**Density of states near the Fermi level and Fermi velocity for a set of crystals of three elements**

Each row is one of 10 crystals of three elements. The columns give the density of states near the Fermi level and Fermi velocity. These are calculated values, obtained with revPBE in GPAW. Structure relaxation was done with PBEsol prior to the calculations listed here.

```
crystal          DOS within 0.2 eV of the Fermi level (states/eV per atom)  mean Fermi velocity (×10⁵ m/s)
LiCuO2 (P3m1)                                                        1.059                            1.27
CuRuW2 (I4/mmm)                                                      0.817                            3.40
WMoSi (P3m1)                                                         0.781                            3.26
CrWN2 (Pmm2)                                                         0.619                            3.39
TiMoN2 (P4/mmm)                                                      0.582                            5.48
HfTiAg (I4mm)                                                        0.491                            4.06
WMoC (P3m1)                                                          0.470                            6.51
YZnPt (I4mm)                                                         0.441                            5.23
Ga2TeSe (R-3m)                                                       0.405                            9.45
CdSiP2 (R3m)                                                         0.262                            3.49
```

LiCuO2 has the highest density of states near the Fermi level in the table, 1.059 states/eV per atom. CdSiP2 has the lowest density of states near the Fermi level, 0.262 states/eV per atom. Sorting by Fermi velocity roughly reverses the order by density of states near the Fermi level. Crystals with a higher Fermi velocity mostly have a lower density of states near the Fermi level. Compare TiMoN2 and CdSiP2. TiMoN2 has the higher Fermi velocity, 5.48 ×10⁵ m/s against 3.49 ×10⁵ m/s. But its density of states near the Fermi level is higher, 0.582 states/eV per atom against 0.262 states/eV per atom.